### Crystals that contain iron: calculated maximum atomic spin moments

We compute the maximum atomic spin moments of 19 crystals that contain iron with r2SCAN+rVV10, using VASP, and collect the results in the table below. The crystal structures come from a prior relaxation with rev-vdW-DF2. The mean atomic mass column reflects the composition only and is not a result of the calculations.

| crystal | structure | mean atomic mass (u) | max. spin moment of an atom (μB) |
|---|---|---|---|
| FeCl2 | fluorite | 42.25 | 3.63 |
| FePb2N2 | I4/mmm | 99.65 | 3.30 |
| CdFeO2 | P4/mmm | 50.06 | 3.51 |
| FeCuTeSe | Pmm2 | 81.49 | 3.23 |
| FeNiTeSe | Pmm2 | 80.28 | 2.90 |
| BiFeO3 | P4mm | 62.56 | 3.94 |
| FeBr3 | R-3 | 73.89 | 3.91 |
| FeC2N2O2 | C2/m | 19.98 | 3.60 |
| ZnFeTe2 | P-4m2 | 94.11 | 3.10 |
| FeTe | Cmme | 91.72 | 2.73 |
| CrFeCl4 | Cm | 41.61 | 3.73 |
| FeCuO4 | Amm2 | 30.56 | 1.82 |
| FeSe | Cmme | 67.41 | 2.67 |
| MnFeP2S6 | C2 | 36.51 | 4.31 |
| TiFeCl6 | R3 | 39.55 | 3.67 |
| FeCuI4 | Cm | 104.50 | 3.54 |
| LiFeH4 | Cmmm | 11.14 | 2.01 |
| FeAgH4 | Cmmm | 27.96 | 2.34 |
| Fe2TeSe | P4mm | 79.57 | 2.53 |

The mean atomic mass and the maximum atomic spin moment show no clear relation in this table.